### Calculated density and lattice parameter a for crystals with the cubic Laves structure

This table holds the density and lattice parameter a of 15 crystals with the cubic Laves structure, calculated with PBE in VASP 6.6.1. Unlike the other columns, the mean atomic mass follows directly from the formula.

```
crystal  density (g/cm³)  mean atomic mass (u)   a (Å)
Os2Bi              17.31                196.48   7.677
Pd2Os              14.56                134.36   7.164
TlMo2              11.65                132.09   7.674
W2C                12.96                126.56   7.302
CsAg2               6.57                116.22   8.901
InRu2              10.49                105.65   7.376
Cs2Na               1.85                 96.27  12.742
RbV2                3.77                 62.45   8.703
CsAl2               3.49                 62.29   8.923
Si2I                4.74                 61.02   8.007
Ca2Se               2.75                 53.04   9.167
BeAs2               4.67                 52.95   7.672
Ca2S                2.00                 37.41   9.058
Ca2O                1.84                 32.05   8.835
K2H                 0.87                 26.40  10.638
```

I get the largest lattice parameter a for Cs2Na, at 12.742 Å, and the smallest lattice parameter a for Pd2Os, at 7.164 Å. As a rule in this table, a larger lattice parameter a goes together with a lower density. One pair that does not fit is Os2Bi (lattice parameter a 7.677 Å, density 17.31 g/cm³) and InRu2 (lattice parameter a 7.376 Å, density 10.49 g/cm³). The lattice parameter a of Os2Bi is larger, and still its density is higher. Likewise, Ca2Se does not follow the trend when set against Ca2O: with 9.167 Å its lattice parameter a is larger than the 8.835 Å of Ca2O, and still its density is higher (2.75 g/cm³ vs. 1.84 g/cm³). For TlMo2 I get a lattice parameter a of 7.674 Å and for BeAs2 one of 7.672 Å, so nearly the same. Their densities, 11.65 g/cm³ and 4.67 g/cm³, are clearly apart. Among the entries, 3 crystals contain caesium. Their mean lattice parameter a is 10.189 Å, while the others average 8.273 Å. Going down the group in the series Ca2O 8.835 Å, Ca2S 9.058 Å, Ca2Se 9.167 Å, the lattice parameter a rises at every step. PBE usually gives volumes slightly larger than measured, so the densities here are likely slightly too low.